### The density, lattice parameter c and volume per atom of crystals of the NiAs type from calculation

Using VASP and revTPSS, we determined the density, lattice parameter c and volume per atom of 12 crystals of the NiAs type. The table summarizes these results. The column for mean atomic mass followed from the composition alone and did not depend on the calculations.

```
crystal  density (g/cm³)  c (Å)  volume per atom (Å³)  mean atomic mass (u)
CrS                 4.97  5.771                14.035                    42
InP                 5.79  6.556                20.901                    73
FeS                 6.08  5.057                11.996                    44
CoS                 6.23  5.135                12.134                    45
GaAs                6.38  6.370                18.824                    72
InSn                6.89  6.575                28.155                   117
GaN                 7.18  5.063                 9.689                    42
MnSb                7.56  5.521                19.403                    88
PbTe                7.96  7.915                34.905                   167
PtSi               11.87  5.284                15.617                   112
PtSn               13.08  5.444                19.912                   157
PtBi               14.85  5.484                22.591                   202
```

The volume per atom ranged from 9.689 Å³ for GaN to 34.905 Å³ for PbTe. A larger volume per atom was, as a rule, accompanied by a higher mean atomic mass.

One deviation concerned InP and PtSi. Although InP had the larger volume per atom, with 20.901 Å³ against 15.617 Å³, its mean atomic mass (73 u) was lower than that of PtSi (112 u). The 3 crystals that contain sulfur had a mean volume per atom of 12.722 Å³, compared with 21.111 Å³ for the others.